# How crystals that contain strontium differ in maximum zone-centre phonon frequency without LO shift, elastic constant C11 and Young's modulus

The table below lists the maximum zone-centre phonon frequency without LO shift, elastic constant C11 and Young's modulus of 10 crystals that contain strontium, all calculated with r2SCAN in the unnamed code.

```
crystal           structure  max. phonon at Γ, no LO shift (cm⁻¹)  C11 (GPa)  Young's modulus (GPa)
Sr2TiGeO6             Fm-3m                                826.57     338.85                 312.23
SrHfO3     cubic perovskite                                589.85     367.30                 266.07
SrTiO3               I4/mcm                                835.01     333.79                 258.41
SrNbO3     cubic perovskite                                608.02     375.54                 233.03
Sr2MgBiO6             Fm-3m                                718.75     225.70                 149.28
SrSi2                  R-3m                                403.27     124.10                 109.52
SrSi2             CdI2 type                                416.11     136.02                  95.75
SrMgSi                P-6m2                                340.29      96.33                  63.40
BaSrPCl              P4/mmm                                194.77      70.82                  60.74
BaSrBiCl             P4/mmm                                119.29      52.33                  43.70
```

SrTiO3 tops the list for maximum zone-centre phonon frequency without LO shift with 835.01 cm⁻¹, while BaSrBiCl comes last with 119.29 cm⁻¹. As a rule, Young's modulus and maximum zone-centre phonon frequency without LO shift rise together in this table. SrHfO3 and Sr2MgBiO6 go against this tendency. SrHfO3 has the higher Young's modulus (266.07 GPa against 149.28 GPa), yet its maximum zone-centre phonon frequency without LO shift is lower than that of Sr2MgBiO6: 589.85 cm⁻¹ compared with 718.75 cm⁻¹. Among the 5 crystals that contain oxygen, the mean maximum zone-centre phonon frequency without LO shift is 715.64 cm⁻¹. For all the others it is 294.75 cm⁻¹.